**Comparing films with (001) faces that contain oxygen by band gap, electron affinity and ionisation energy**

The table below lists the band gap, electron affinity and ionisation energy of 7 films with (001) faces that contain oxygen. All values were calculated with HSE06@PBE in GPAW 26.7.0. The calculations start from structures that were relaxed earlier with PBE.

| crystal | crystal structure | film | band gap (eV) | electron affinity (eV) | ionisation energy (eV) |
|---|---|---|---|---|---|
| Ga2Ge2O7(001) | C2/c | 9.3 Å | 4.5 | 4.204 | 8.71 |
| Al2O3(001) | C2/m | 5.5 Å | 4.7 | 3.156 | 7.90 |
| SnO2(001) | rutile | 8.1 Å | 1.9 | 5.941 | 7.87 |
| Ag2CO3(001) | P2_1/m | 5.0 Å | 2.9 | 4.034 | 6.94 |
| Ba2SnO4(001) | I4/mmm | 20.2 Å | 3.8 | 1.183 | 4.97 |
| ZrO2(001) | P2_1/c | 10.6 Å | 5.8 | 2.554 | 8.37 |
| SiO2(001) | – | 7 Å, O at the surface | 5.5 | 4.035 | 9.49 |

Looking at the band gap column, ZrO2(001) comes out on top with 5.8 eV and SnO2(001) at the bottom with 1.9 eV. As a general tendency, the band gap and the ionisation energy rise together: crystals whose band gap is larger usually have a higher ionisation energy. SnO2(001) and Ba2SnO4(001) are one counterexample. The band gap of Ba2SnO4(001) (3.8 eV) is larger than that of SnO2(001) (1.9 eV), but the ionisation energy of Ba2SnO4(001) (4.97 eV) is lower than that of SnO2(001) (7.87 eV).